How crystals of space group Cm compare in lattice parameter c, band gap and volume per atom

What follows are the calculated lattice parameter c, band gap and volume per atom of 14 crystals of space group Cm. The method was HISS, and the program was the unnamed code.

<table>
<tr><th>crystal</th><th>c (Å)</th><th>band gap (eV)</th><th>volume per atom (Å³)</th></tr>
<tr><td>B4AsP3</td><td>5.57</td><td>2.0</td><td>11.9</td></tr>
<tr><td>B2AsP</td><td>5.64</td><td>2.0</td><td>12.4</td></tr>
<tr><td>LaY3O6</td><td>6.57</td><td>6.3</td><td>14.1</td></tr>
<tr><td>La3YO6</td><td>6.65</td><td>6.1</td><td>15.6</td></tr>
<tr><td>Ga2AsN</td><td>5.80</td><td>1.9</td><td>15.9</td></tr>
<tr><td>ZnAlCuSe3</td><td>5.64</td><td>2.3</td><td>22.1</td></tr>
<tr><td>ZnGaCuSe3</td><td>5.65</td><td>1.7</td><td>22.2</td></tr>
<tr><td>ZnInCuSe3</td><td>5.75</td><td>1.5</td><td>23.9</td></tr>
<tr><td>ScZnCuSe3</td><td>5.75</td><td>2.6</td><td>24.0</td></tr>
<tr><td>Zn3In3AsP2Te3</td><td>7.39</td><td>1.6</td><td>27.2</td></tr>
<tr><td>Zn3In3As2PTe3</td><td>7.43</td><td>1.5</td><td>27.7</td></tr>
<tr><td>HgCdSe2</td><td>7.49</td><td>1.0</td><td>28.7</td></tr>
<tr><td>AlGa2Cd3Bi3Te3</td><td>7.92</td><td>0.2</td><td>32.9</td></tr>
<tr><td>Al2GaCd3Bi3Te3</td><td>7.91</td><td>0.5</td><td>33.0</td></tr>
</table>

In most cases, the crystals with the larger band gap show the smaller volume per atom. The tendency does not hold for ScZnCuSe3 and Ga2AsN. Of the two, ScZnCuSe3 has the larger band gap, at 2.6 eV compared with 1.9 eV. But its volume per atom of 24.0 Å³ is larger than the 15.9 Å³ of Ga2AsN. At the top of the volume per atom scale sits Al2GaCd3Bi3Te3, with 33.0 Å³. At the bottom sits B4AsP3, with 11.9 Å³. Computing a crystal's properties does not show that it can be made. Several of these crystals exist only on paper.